Calculated density of states near the Fermi level and work function for films with (11-20) faces

LDA calculations in Quantum ESPRESSO 7.5 gave the density of states near the Fermi level and work function listed here for 12 films with (11-20) faces. The structures were relaxed beforehand with PBEsol, a different method.

| crystal | crystal structure | film | DOS within 0.2 eV of the Fermi level (states/eV per atom) | work function (eV) |
|---|---|---|---|---|
| IrRu(11-20) | WC type | 8.1 Å | 1.53 | 5.11 |
| AlB2(11-20) | – | 8 Å, Al at the surface | 0.18 | 5.06 |
| Ta7Ge2C5(11-20) | – | 11 Å, Ge at the surface | 0.76 | 5.00 |
| PtTeSe(11-20) | P3m1 | 9.8 Å | 0.30 | 4.99 |
| NiTe2(11-20) | CdI2 type | 9.6 Å | 0.58 | 4.91 |
| Si3C(11-20) | P3m1 | 11.8 Å | 0.18 | 4.76 |
| TaN(11-20) | WC type | 10.2 Å | 0.43 | 4.67 |
| CaSi2(11-20) | CdI2 type | 9.7 Å | 0.27 | 4.16 |
| ZrBeB(11-20) | – | 8 Å, Be at the surface | 0.49 | 4.03 |
| ScB2(11-20) | P6/mmm | 7.8 Å | 0.36 | 3.93 |
| LaAl2Ge2(11-20) | – | 8 Å, La at the surface | 0.54 | 3.87 |
| NbVC(11-20) | P3m1 | 7.5 Å | 0.78 | 3.75 |

The work function says little about the density of states near the Fermi level in this set of crystals.